**Computed minimum direct gaps across crystals of space group C2/m**

Below are the minimum direct gaps for 12 crystals of space group C2/m, calculated with PBE as implemented in GPAW 26.7.0. The mean atomic mass column comes straight from the chemical formula rather than from the calculations.

| crystal | minimum direct gap (eV) | mean atomic mass (u) |
|---|---|---|
| CaV2O6 | 2.78 | 26.4 |
| CdSiO3 | 2.14 | 37.7 |
| Sc3AlIn2N6 | 1.86 | 39.6 |
| Ca2SnTeO6 | 1.95 | 42.2 |
| Y6AlGaN8 | 0.81 | 46.4 |
| AlBiO3 | 1.51 | 56.8 |
| TiPt2SnS8 | 0.69 | 67.8 |
| RbAuBr3 | 0.77 | 104.4 |
| Ag2IBr | 0.85 | 105.6 |
| Pb6S5O | 0.34 | 118.3 |
| Pb6Se5O | 0.35 | 137.8 |
| Pb6Te5O | 0.64 | 158.1 |

Of all the entries, CaV2O6 shows the largest minimum direct gap (2.78 eV) and Pb6S5O the smallest (0.34 eV). There is a general tendency for the minimum direct gap to be smaller where the mean atomic mass is higher, with some exceptions. One pair that goes against the trend is Ag2IBr and TiPt2SnS8. The mean atomic mass is 105.6 u for Ag2IBr and 67.8 u for TiPt2SnS8, while the minimum direct gap is 0.85 eV and 0.69 eV, so the minimum direct gap of Ag2IBr is larger despite its higher mean atomic mass. For Pb6S5O 0.34 eV, Pb6Se5O 0.35 eV, Pb6Te5O 0.64 eV the minimum direct gap goes up with each step down the group.